Mean nearest-neighbour distance, bulk modulus and longitudinal speed of sound, calculated with PET-OMAD-S in UPET, for 9 crystals of three elements. Values are below. Not computed: mean atomic mass. It is fixed by the formula.

| crystal | mean nearest-neighbour distance (Å) | bulk modulus (GPa) | mean atomic mass (u) | longitudinal speed of sound (km/s) |
|---|---|---|---|---|
| Na3SbSe4 (I-43m) | 2.7077 | 20.9 | 63.3 | 2.70 |
| Cd3SnTe4 (P4/mmm) | 3.0014 | 49.0 | 120.8 | 3.31 |
| Ga6Sb5As (Cm) | 2.5817 | 50.0 | 91.8 | 3.96 |
| ScNiBi (half-Heusler) | 2.6691 | 93.0 | 104.2 | 4.38 |
| ZnCd3P8 (C222) | 2.3165 | 53.2 | 54.2 | 4.57 |
| BaSrO2 (P-6m2) | 2.6165 | 78.3 | 64.2 | 4.68 |
| ZrAlAu (half-Heusler) | 2.7081 | 130.6 | 105.1 | 4.94 |
| CaRu2P2 (I4/mmm) | 2.4773 | 113.2 | 60.8 | 5.84 |
| AlInO3 (P6_3/mmc) | 1.9415 | 192.0 | 38.0 | 7.37 |

AlInO3 has the highest longitudinal speed of sound in the table, 7.37 km/s. Na3SbSe4 has the lowest, 2.70 km/s. Most crystals here follow one pattern. The higher the bulk modulus, the higher the longitudinal speed of sound. A few break it. Compare ScNiBi and ZnCd3P8. ScNiBi has the higher bulk modulus, 93.0 GPa against 53.2 GPa. But its longitudinal speed of sound is lower, 4.38 km/s against 4.57 km/s.